### Crystals of space group P2 that contain oxygen, calculated lattice parameter b and lattice parameter a

This memo covers 10 crystals of space group P2 that contain oxygen. Their lattice parameter b and lattice parameter a were calculated with UPET using PET-OMAD-S, and the results are tabulated below.

```
crystal    b (Å)  a (Å)
HfSiSnO6    6.29  5.587
TiSiGeO6    5.93  5.282
AlSiGeO6    5.92  5.227
TaNbIn2O8   5.80  4.847
YScTa2O8    5.64  4.958
Zr2HfTiO8   5.56  5.547
TaAl2BiO8   5.51  4.597
TaVAl2O8    5.42  4.438
HfNbSi2O8   5.33  5.164
SiGe3O8     5.27  4.264
```

The lattice parameter b ranges from 5.27 Å for SiGe3O8 to 6.29 Å for HfSiSnO6. There is a general tendency for the lattice parameter b to be larger where the lattice parameter a is larger. Zr2HfTiO8 and AlSiGeO6 are an exception: the lattice parameter a of Zr2HfTiO8 is larger (5.547 Å against 5.227 Å), but its lattice parameter b of 5.56 Å is smaller than that of AlSiGeO6 (5.92 Å).